Results on band gaps for crystals of space group Cmcm that contain oxygen

This report covers 8 crystals of space group Cmcm that contain oxygen. Their band gaps were obtained from LDA calculations carried out in Quantum ESPRESSO 7.5 and are given in the following table. The structures used here were relaxed beforehand with r2SCAN. The mean atomic mass is given by the composition and is therefore independent of the calculations reported here.

```
crystal  mean atomic mass (u)  band gap (eV)
CaSO4                      23          6.013
Al2SiO5                    20          5.698
Ba2SrO3                    68          2.525
TaVO5                      45          0.991
CrPO4                      24          0.501
VCrO4                      28          0.317
SrCuO2                     46          0.000
CrNO4                      22          0.000
```

The values of mean atomic mass and band gap do not appear to be related in any systematic way here. The 3 crystals that contain chromium have a mean band gap of 0.273 eV, compared with 3.045 eV for the others.